Listed here are the maximum shift of a host atom and defect formation energy of 12 point defects in crystals that contain selenium, each value calculated with PBE+D3(BJ) in the unnamed code.

| crystal | crystal structure | defect | max. shift of a host atom (Å) | defect formation energy (eV) |
|---|---|---|---|---|
| WMoSe2S2 | P3m1 | O interstitial, cell of 37 atoms | 1.52 | 0.30 |
| TaSe2 | P6_3/mmc | Se vacancy, cell of 23 atoms | 0.45 | 1.46 |
| ZrHfTe2Se2 | P3m1 | Zr-on-Hf antisite, cell of 24 atoms | 0.02 | -0.14 |
| Mo4TeSe4S3 | Pm | Te-on-Se antisite (site 1 of 4), cell of 24 atoms | 0.05 | 0.83 |
| HfTaTeSe3 | Pm | Se vacancy (site 4 of 6), cell of 23 atoms | 0.10 | 3.66 |
| WSeS | P3m1 | S vacancy (site 4 of 4), cell of 35 atoms | 0.04 | 3.64 |
| W2Te3Se | Pm | W vacancy (site 3 of 4), cell of 23 atoms | 0.58 | 1.87 |
| Mo2Te2SeS | P3m1 | Te-on-S antisite, cell of 24 atoms | 0.09 | 1.08 |
| Bi2Se3 | Pnma | Bi-on-Se antisite (site 2 of 3), cell of 40 atoms | 0.16 | 0.96 |
| GeSn2Se5S | Cm | Cu interstitial, cell of 37 atoms | 0.27 | -0.08 |
| BiSb3Te5Se | Cm | Sb-on-Te antisite (site 2 of 5), cell of 30 atoms | 0.10 | 0.69 |
| Al2SeS | P-6m2 | S-on-Al antisite (next to 1 Al and 3 Se), cell of 72 atoms | 0.56 | 2.13 |

Of the crystals listed, the O interstitial in WMoSe2S2 has the largest maximum shift of a host atom (1.52 Å) and the Zr-on-Hf antisite in ZrHfTe2Se2 the smallest maximum shift of a host atom (0.02 Å). I see no clear relation between the maximum shift of a host atom and the defect formation energy in this table. For the crystals that contain tungsten, 3 in all, the maximum shift of a host atom averages 0.71 Å, while the others average 0.20 Å.